### Computed minimum direct gap, effective hole mass and effective electron mass for crystals that contain lead

Here are the minimum direct gap, effective hole mass and effective electron mass I calculated for 8 crystals that contain lead, using revPBE as implemented in SIESTA. Before these calculations, the structures were relaxed with PBE.

```
crystal	minimum direct gap (eV)	hole mass (mₑ)	electron mass (mₑ)
CdPbSeS (R3m)	1.06	0.5	0.215
CdPbSe2 (R3m)	1.41	0.8	0.249
CaAl4PbSe8 (P422)	2.75	1.1	0.388
SrSn2PbO6 (I-42m)	1.62	1.6	0.439
TiSnPb2O6 (Pmm2)	1.77	0.6	0.585
CdPbS2 (R3m)	1.59	1.0	0.743
HfAl2PbO6 (Imm2)	3.43	1.3	1.157
CaAl4PbS8 (P422)	3.31	1.4	2.916
```

The largest effective electron mass belongs to CaAl4PbS8 and the smallest effective electron mass belongs to CdPbSeS, with values of 2.916 mₑ and 0.215 mₑ. The minimum direct gap and the effective electron mass broadly go together here, so that a larger minimum direct gap usually comes with a larger effective electron mass. CaAl4PbSe8 and CdPbS2 go against the trend. With a minimum direct gap of 2.75 eV, CaAl4PbSe8 lies above CdPbS2 at 1.59 eV, while its effective electron mass is smaller, at 0.388 mₑ against 0.743 mₑ. Among the crystals that contain aluminium, of which there are 3, the mean effective electron mass comes to 1.487 mₑ. The other crystals have a mean of 0.446 mₑ.